## Calculated gap between filled and empty levels and substitution energy of point defects in crystals that contain zinc

PBEsol calculations in Quantum ESPRESSO gave the gap between filled and empty levels and substitution energy listed here for 8 point defects in crystals that contain zinc.

```
crystal     crystal structure                                                                defect  gap between filled and empty levels (eV)  substitution energy (eV)
MgZnCdO3                 P3m1                                             N-doped, cell of 36 atoms                                       0.0                      4.72
MgZn2O3                 P-3m1    Al-doped, +3% biaxial strain in the (0001) plane, cell of 24 atoms                                       0.0                      0.93
K4ZnAsP                   R3m                                            Rb-doped, cell of 28 atoms                                       0.9                      0.07
MgZnO2                  I-42d  Ga-doped, +0.75% biaxial strain in the (001) plane, cell of 32 atoms                                       0.0                      0.10
MgZn5O6                  P31m                                            Cl-doped, cell of 36 atoms                                       0.0                      2.20
Zn2Al3InO8                 Cm                                            Ga-doped, cell of 28 atoms                                       2.0                      2.90
Zn2TeSe                    P2                                             S-doped, cell of 24 atoms                                       0.5                     -0.71
MgZn2S3                  P3m1                                            Se-doped, cell of 48 atoms                                       2.2                      0.59
```

In this table, substitution energy and gap between filled and empty levels show no clear relation. The 5 crystals that contain oxygen average 0.4 eV in gap between filled and empty levels, the others 1.2 eV.

Neutral defects only, and atoms are exchanged with the pure elements.